**A survey of Poisson's ratio, mean nearest-neighbour distance and elastic constant C11 in crystals with the rock-salt structure**

All entries in the table below, the Poisson's ratio, mean nearest-neighbour distance and elastic constant C11 of 11 crystals with the rock-salt structure, are results of calculations with PBEsol performed in Quantum ESPRESSO.

| crystal | Poisson's ratio | mean nearest-neighbour distance (Å) | C11 (GPa) |
|---|---|---|---|
| BeO | 0.23 | 1.806 | 338.53 |
| CoS | 0.38 | 2.296 | 326.39 |
| MgO | 0.19 | 2.108 | 291.97 |
| CaO | 0.22 | 2.384 | 229.31 |
| SrO | 0.24 | 2.559 | 184.72 |
| ScSb | 0.28 | 2.901 | 168.41 |
| CdS | 0.30 | 2.703 | 143.90 |
| ZnSe | 0.30 | 2.633 | 142.85 |
| BaO | 0.29 | 2.756 | 138.07 |
| CdTe | 0.34 | 3.003 | 102.65 |
| AgBr | 0.41 | 2.837 | 79.44 |

- The elastic constant C11 spans a range from 79.44 GPa for AgBr to 338.53 GPa for BeO.
- As a rule, crystals with a larger mean nearest-neighbour distance tend to have a lower elastic constant C11, though the tendency is not strict.
- A counterexample is provided by ScSb and ZnSe. With a mean nearest-neighbour distance of 2.901 Å, ScSb lies above ZnSe at 2.633 Å, but its elastic constant C11, at 168.41 GPa, is higher than the 142.85 GPa found for ZnSe.
- In the series BeO 338.53 GPa, MgO 291.97 GPa, CaO 229.31 GPa, SrO 184.72 GPa, BaO 138.07 GPa, only one element changes, moving down a group of the periodic table, and the elastic constant C11 falls at every step.